Table of net spin moment per atom and density of states near the Fermi level: crystals of space group Fmm2

For 11 crystals of space group Fmm2, the net spin moment per atom and density of states near the Fermi level below were computed with PBE using CP2K. The geometries come from an earlier relaxation with PBEsol. No calculation is needed for the mean atomic mass: the formula gives it.

| crystal | mean atomic mass (u) | net moment per atom (μB) | DOS within 0.2 eV of the Fermi level (states/eV per atom) |
|---|---|---|---|
| Cs2OsBr3Cl3 | 89.12 | 0.22 | 0.64 |
| Fe3PtB2 | 64.04 | 1.12 | 0.51 |
| Fe3NiB2 | 41.31 | 1.05 | 0.58 |
| K2OsBr3Cl3 | 68.28 | 0.22 | 0.52 |
| FeCoNi2B2 | 42.30 | 0.53 | 0.87 |
| Fe3PdB2 | 49.26 | 1.11 | 0.50 |
| MnFe3B2 | 40.68 | 1.06 | 0.73 |
| Rb2OsBr3Cl3 | 78.58 | 0.22 | 0.57 |
| Fe3CoB2 | 41.35 | 1.10 | 0.72 |
| Na2OsBr3Cl3 | 64.70 | 0.22 | 0.50 |
| Tl2OsBr3Cl3 | 105.01 | 0.22 | 0.49 |

In most pairs of crystals, the one with the larger net spin moment per atom has the lower mean atomic mass. The trend fails for Fe3PtB2 against Fe3NiB2. With the larger net spin moment per atom (1.12 μB against 1.05 μB), Fe3PtB2 has the higher mean atomic mass (64.04 u against 41.31 u). For Fe3NiB2 1.05 μB, Fe3PdB2 1.11 μB, Fe3PtB2 1.12 μB, where only one element changes down its group, the net spin moment per atom climbs at each step.